Calculated density, band gap and minimum optical phonon frequency of crystals that contain zinc

The density, band gap and minimum optical phonon frequency of 10 crystals that contain zinc were calculated with r2SCAN in the unnamed plane-wave code and are listed below. Unlike the other columns, the mean atomic mass is not a result of the calculations but of the formula.

```
crystal	structure	density (g/cm³)	mean atomic mass (u)	band gap (eV)	min. optical phonon at Γ (cm⁻¹)
ZnCu2Ag	Heusler	9.2	75.09	0.0	143.45
Mg2Zn2TeS3	P3m1	3.6	50.39	0.7	40.15
Zn2GeO3	P6_3mc	5.1	41.90	0.7	-26.42
ZnAgPt2	P4/mmm	15.3	140.85	0.0	69.06
ZnCdCu2O4	P4/mmm	7.3	46.11	0.0	90.38
Zn2SeS	I-42d	4.8	60.45	2.2	79.74
Mg3ZnO4	P4/mmm	4.5	25.29	3.4	151.12
ZnSnSb2	I-42d	5.6	106.90	0.2	49.10
Zn4Se3S	P-6m2	4.8	66.31	1.1	-102.93
Zn2CdO3	P6_3mc	6.1	48.53	0.5	27.36
```

The band gap tends to be smaller where the density is higher. An exception: the density of Zn2SeS is higher than that of Mg2Zn2TeS3 (4.8 g/cm³ against 3.6 g/cm³), but its band gap is larger (2.2 eV against 0.7 eV). In the table of phonon frequencies, a negative value stands for an imaginary frequency. Such a mode indicates that the structure, as given, is not stable.